VASP 6.6.1 calculations with rev-vdW-DF2 give the net spin moment per atom, volume per atom and Fermi velocity listed here for 12 crystals of three elements. Mean atomic masses come from the formulas, not from the calculations.

```
crystal            mean atomic mass (u)  net moment per atom (μB)  volume per atom (Å³)  mean Fermi velocity (×10⁵ m/s)
CrTeSe (P3m1)                        86                       0.8                 22.64                            4.31
MnFeTe2 (P-4m2)                      91                       1.0                 21.55                            3.76
ZnFeO2 (P4/mmm)                      38                       0.7                 10.17                            3.65
FeRu2Sn (Heusler)                    94                       1.0                 14.79                            3.57
CrCuTe2 (P-4m2)                      93                       0.8                 24.42                            3.25
CrFeSe2 (P-4m2)                      66                       0.6                 18.69                            2.79
Co2PBr (P3m1)                        57                       0.3                 18.07                            2.49
Fe2PBr (P4mm)                        56                       1.1                 17.67                            2.47
CoRu2Sn (Heusler)                    95                       0.6                 14.50                            1.92
VBiCl (P3m1)                         98                       0.4                 22.53                            1.81
Mn2PBr (P3m1)                        55                       0.0                 21.45                            1.75
Mn2PCl (P3m1)                        44                       0.1                 20.02                            1.57
```

The highest Fermi velocity belongs to CrTeSe (4.31 ×10⁵ m/s), the lowest to Mn2PCl (1.57 ×10⁵ m/s). The Fermi velocity and the net spin moment per atom tend to rise together: a higher Fermi velocity mostly comes with a larger net spin moment per atom. ZnFeO2 does not fit this trend. Its Fermi velocity is higher than that of Fe2PBr (3.65 ×10⁵ m/s against 2.47 ×10⁵ m/s), yet its net spin moment per atom is smaller (0.7 μB against 1.1 μB). With almost equal Fermi velocity (2.49 ×10⁵ m/s and 2.47 ×10⁵ m/s), Co2PBr and Fe2PBr still differ in net spin moment per atom, at 0.3 μB and 1.1 μB. Mean Fermi velocity: 3.77 ×10⁵ m/s for the 3 crystals that contain tellurium, 2.45 ×10⁵ m/s for the rest.